## Mean nearest-neighbour distance, shear modulus, Debye temperature and longitudinal speed of sound of crystals of space group I4/mmm

The table below lists the mean nearest-neighbour distance, shear modulus, Debye temperature and longitudinal speed of sound of 11 crystals of space group I4/mmm, all calculated with PBEsol in the unnamed code.

```json
[
  {"crystal": "ReGe2", "mean nearest-neighbour distance (Å)": 2.675, "shear modulus (GPa)": 96.2, "elastic Debye temperature (K)": 376, "longitudinal speed of sound (km/s)": 5.036},
  {"crystal": "Hf2TiMoN4", "mean nearest-neighbour distance (Å)": 2.165, "shear modulus (GPa)": 154.0, "elastic Debye temperature (K)": 567, "longitudinal speed of sound (km/s)": 6.796},
  {"crystal": "YSc2InP4", "mean nearest-neighbour distance (Å)": 2.700, "shear modulus (GPa)": 50.4, "elastic Debye temperature (K)": 416, "longitudinal speed of sound (km/s)": 6.091},
  {"crystal": "YSc2InAs4", "mean nearest-neighbour distance (Å)": 2.791, "shear modulus (GPa)": 41.5, "elastic Debye temperature (K)": 322, "longitudinal speed of sound (km/s)": 4.942},
  {"crystal": "TiW2", "mean nearest-neighbour distance (Å)": 2.698, "shear modulus (GPa)": 64.8, "elastic Debye temperature (K)": 282, "longitudinal speed of sound (km/s)": 4.622},
  {"crystal": "Bi2SeO2", "mean nearest-neighbour distance (Å)": 2.503, "shear modulus (GPa)": 34.2, "elastic Debye temperature (K)": 239, "longitudinal speed of sound (km/s)": 3.711},
  {"crystal": "HfTa2C3", "mean nearest-neighbour distance (Å)": 2.226, "shear modulus (GPa)": 223.7, "elastic Debye temperature (K)": 584, "longitudinal speed of sound (km/s)": 6.580},
  {"crystal": "MgHf4ZnI2N6", "mean nearest-neighbour distance (Å)": 2.282, "shear modulus (GPa)": 61.6, "elastic Debye temperature (K)": 350, "longitudinal speed of sound (km/s)": 4.725},
  {"crystal": "YSc2InN4", "mean nearest-neighbour distance (Å)": 2.301, "shear modulus (GPa)": 122.0, "elastic Debye temperature (K)": 651, "longitudinal speed of sound (km/s)": 7.752},
  {"crystal": "Fe2NiPd5", "mean nearest-neighbour distance (Å)": 2.666, "shear modulus (GPa)": 86.0, "elastic Debye temperature (K)": 395, "longitudinal speed of sound (km/s)": 5.421},
  {"crystal": "Zr3HfN4", "mean nearest-neighbour distance (Å)": 2.258, "shear modulus (GPa)": 162.3, "elastic Debye temperature (K)": 618, "longitudinal speed of sound (km/s)": 7.375}
]
```

There is a tendency for a higher longitudinal speed of sound to go with a higher Debye temperature. It is a tendency, not a strict rule. An example that does not fit is Hf2TiMoN4, whose longitudinal speed of sound of 6.796 km/s is higher than the 6.580 km/s of HfTa2C3, while its Debye temperature, at 567 K, is lower than the 584 K of HfTa2C3. Of the crystals in the table, YSc2InN4 has the highest longitudinal speed of sound (7.752 km/s) and Bi2SeO2 the lowest longitudinal speed of sound (3.711 km/s). Among the 4 crystals that contain nitrogen, the longitudinal speed of sound averages 6.662 km/s, while the other crystals average 5.200 km/s. Take YSc2InN4 7.752 km/s, YSc2InP4 6.091 km/s, YSc2InAs4 4.942 km/s. Only one element is replaced each time, by the next one down the same group, and the longitudinal speed of sound goes down at each step.